A table of point defects in crystals that contain yttrium and their gap between filled and empty levels and defect formation energy

This table collects 6 point defects in crystals that contain yttrium together with their gap between filled and empty levels and defect formation energy. The values come from calculations with PBE, run in ABINIT.

```
crystal   crystal structure                                                    defect  gap between filled and empty levels (eV)  defect formation energy (eV)
YSc4GaN6               P2/m          Y-on-Sc antisite (site 1 of 2), cell of 24 atoms                                       0.4                           0.6
YGa2BiO6                 R3                          O interstitial, cell of 31 atoms                                       3.0                           1.5
YSc2AlN4                 P2          Al-on-Y antisite (site 2 of 2), cell of 32 atoms                                       1.0                           1.8
YSc2InN4              I-4m2  N vacancy (next to 1 In, 3 Sc and 2 Y), cell of 31 atoms                                       0.0                           2.8
YGa2InO6                 R3                        In-on-Y antisite, cell of 40 atoms                                       1.9                           4.8
YAl2N3                P-3m1                        N-on-Al antisite, cell of 24 atoms                                       0.5                           9.0
```

The defect formation energy does not follow the gap between filled and empty levels in any clear way for these crystals. The largest gap between filled and empty levels belongs to the O interstitial in YGa2BiO6 (3.0 eV), and the smallest to the N vacancy in YSc2InN4 (0.0 eV). We can split the table into two groups: 3 crystals that contain scandium, with a mean gap between filled and empty levels of 0.5 eV, and the rest, with a mean of 1.8 eV.